### Crystals of space group R-3: calculated band gap and volume per atom

For 8 crystals of space group R-3 I computed the band gap and volume per atom with PBEsol. The calculations were carried out in VASP, and the table summarizes the results.

```
crystal    band gap (eV)  volume per atom (Å³)
La2TiZnO6           3.02                 12.10
KSbO3               2.80                 15.47
ScCu3S3             0.93                 15.71
Sr2LaRuO6           0.23                 14.53
Sc2MnFeO6           0.00                 10.50
Ir3RuSe8            0.00                 17.88
FeCo12Ir            0.00                 10.76
Si                  0.00                 17.75
```

Knowing the volume per atom of a crystal here gives no clear indication of its band gap.